Listed here are the effective hole mass, band gap and effective electron mass of 13 crystals that contain sulfur, each value calculated with GLLB-SC in GPAW. The structures used here were relaxed beforehand with r2SCAN.

<table>
<tr><th>crystal</th><th>structure</th><th>hole mass (mₑ)</th><th>band gap (eV)</th><th>electron mass (mₑ)</th></tr>
<tr><td>Cs2S3</td><td>Cmc2_1</td><td>5.0</td><td>3.007</td><td>0.784</td></tr>
<tr><td>SrSeS</td><td>Cmmm</td><td>1.0</td><td>2.102</td><td>0.737</td></tr>
<tr><td>GaInSeS</td><td>Pmn2_1</td><td>0.8</td><td>2.501</td><td>0.443</td></tr>
<tr><td>Tl3AsSeS2</td><td>Cm</td><td>0.7</td><td>2.064</td><td>0.742</td></tr>
<tr><td>SnSeS</td><td>I2_12_12_1</td><td>0.7</td><td>3.002</td><td>0.340</td></tr>
<tr><td>Ba3SeS2</td><td>P-3m1</td><td>0.7</td><td>4.286</td><td>0.455</td></tr>
<tr><td>MgCd5S6</td><td>P31m</td><td>0.5</td><td>2.927</td><td>0.206</td></tr>
<tr><td>BeCd2SeS2</td><td>Imm2</td><td>0.4</td><td>2.876</td><td>0.201</td></tr>
<tr><td>Zn4TeSeS2</td><td>P3m1</td><td>0.3</td><td>0.841</td><td>0.159</td></tr>
<tr><td>Zn4TeSe2S</td><td>P3m1</td><td>0.3</td><td>0.951</td><td>0.139</td></tr>
<tr><td>Cd5Se4S</td><td>R3m</td><td>0.3</td><td>1.440</td><td>0.106</td></tr>
<tr><td>Cd4TeSe2S</td><td>Pmm2</td><td>0.3</td><td>1.064</td><td>0.100</td></tr>
<tr><td>Cd6Te4SeS</td><td>P3</td><td>0.2</td><td>1.043</td><td>0.097</td></tr>
</table>

In most pairs of crystals, the one with the larger effective hole mass also has the larger effective electron mass. I note GaInSeS and Tl3AsSeS2 as one departure from the rule. The effective hole mass of GaInSeS (0.8 mₑ) is larger than that of Tl3AsSeS2 (0.7 mₑ), and still its effective electron mass, 0.443 mₑ, is smaller than 0.742 mₑ. In this table the largest effective hole mass belongs to Cs2S3, with 5.0 mₑ, and the smallest effective hole mass to Cd6Te4SeS, with 0.2 mₑ.